## Gap between filled and empty levels, maximum shift of a host atom, outward shift of the neighbours and defect formation energy of point defects in crystals that contain sulfur

We ran PBEsol calculations in VASP 6.6.1 for 12 point defects in crystals that contain sulfur. The table shows the resulting gap between filled and empty levels, maximum shift of a host atom, outward shift of the neighbours and defect formation energy.

```json
[
  {"crystal": "KYSO", "crystal structure": "Pmm2", "defect": "O vacancy, cell of 31 atoms", "gap between filled and empty levels (eV)": 0.855, "max. shift of a host atom (Å)": 0.22, "mean outward shift of neighbours (Å)": 0.22, "defect formation energy (eV)": 6.078},
  {"crystal": "Na2SO4", "crystal structure": "Cmcm", "defect": "Na vacancy (6-fold site), cell of 27 atoms", "gap between filled and empty levels (eV)": 0.000, "max. shift of a host atom (Å)": 0.50, "mean outward shift of neighbours (Å)": 0.07, "defect formation energy (eV)": 4.814},
  {"crystal": "Lu2CdS4", "crystal structure": "spinel", "defect": "S-on-Cd antisite, cell of 28 atoms", "gap between filled and empty levels (eV)": 0.947, "max. shift of a host atom (Å)": 0.22, "mean outward shift of neighbours (Å)": -0.01, "defect formation energy (eV)": 3.027},
  {"crystal": "Ga4SeS3", "crystal structure": "Pm", "defect": "Ga vacancy (site 4 of 4), cell of 31 atoms", "gap between filled and empty levels (eV)": 0.000, "max. shift of a host atom (Å)": 0.85, "mean outward shift of neighbours (Å)": 0.03, "defect formation energy (eV)": 2.767},
  {"crystal": "BeCd3Se2S2", "crystal structure": "P3m1", "defect": "S vacancy (next to 4 Cd), cell of 31 atoms", "gap between filled and empty levels (eV)": 0.790, "max. shift of a host atom (Å)": 0.59, "mean outward shift of neighbours (Å)": -0.37, "defect formation energy (eV)": 2.649},
  {"crystal": "Cd3Hg3Se5S", "crystal structure": "P3m1", "defect": "S-on-Hg antisite (site 2 of 3), cell of 36 atoms", "gap between filled and empty levels (eV)": 0.234, "max. shift of a host atom (Å)": 0.23, "mean outward shift of neighbours (Å)": -0.05, "defect formation energy (eV)": 1.980},
  {"crystal": "Zr2Sn2Se3S5", "crystal structure": "Cm", "defect": "Se-on-Sn antisite (next to 4 S and 2 Se), cell of 24 atoms", "gap between filled and empty levels (eV)": 0.029, "max. shift of a host atom (Å)": 0.21, "mean outward shift of neighbours (Å)": -0.08, "defect formation energy (eV)": 1.608},
  {"crystal": "TiP2S6", "crystal structure": "Fdd2", "defect": "S vacancy (site 2 of 3), cell of 35 atoms", "gap between filled and empty levels (eV)": 1.155, "max. shift of a host atom (Å)": 0.37, "mean outward shift of neighbours (Å)": -0.33, "defect formation energy (eV)": 1.343},
  {"crystal": "Zn2SeS", "crystal structure": "P-4m2", "defect": "Se-on-S antisite, −0.8% biaxial strain in the (001) plane, cell of 32 atoms", "gap between filled and empty levels (eV)": 1.549, "max. shift of a host atom (Å)": 0.09, "mean outward shift of neighbours (Å)": 0.09, "defect formation energy (eV)": 0.308},
  {"crystal": "SnSeS", "crystal structure": "Imma", "defect": "Se-on-S antisite, cell of 24 atoms", "gap between filled and empty levels (eV)": 0.231, "max. shift of a host atom (Å)": 0.03, "mean outward shift of neighbours (Å)": 0.02, "defect formation energy (eV)": 0.154},
  {"crystal": "SnPb4Te3S2", "crystal structure": "R-3m", "defect": "S-on-Te antisite (site 1 of 2), cell of 30 atoms", "gap between filled and empty levels (eV)": 0.282, "max. shift of a host atom (Å)": 0.19, "mean outward shift of neighbours (Å)": -0.17, "defect formation energy (eV)": -0.236},
  {"crystal": "Mn2SeS", "crystal structure": "R-3m", "defect": "S-on-Se antisite, cell of 28 atoms", "gap between filled and empty levels (eV)": 0.300, "max. shift of a host atom (Å)": 0.12, "mean outward shift of neighbours (Å)": -0.12, "defect formation energy (eV)": -0.350}
]
```

Crystals with a higher defect formation energy tend to have a larger maximum shift of a host atom as well. The trend is not strict. For the O vacancy in KYSO the defect formation energy is 6.078 eV, for the S vacancy in BeCd3Se2S2 it is 2.649 eV. So the O vacancy in KYSO has the higher defect formation energy. But the maximum shift of a host atom of the O vacancy in KYSO (0.22 Å) is smaller than that of the S vacancy in BeCd3Se2S2 (0.59 Å). The maximum shift of a host atom spans from 0.03 Å for the Se-on-S antisite in SnSeS to 0.85 Å for the Ga vacancy in Ga4SeS3. Group the crystals by whether they contain tin. The 3 that do have a mean maximum shift of a host atom of 0.14 Å. Those that do not have a mean of 0.35 Å. Defect energies here refer to the pure elements as the source and sink of atoms. The defects are neutral.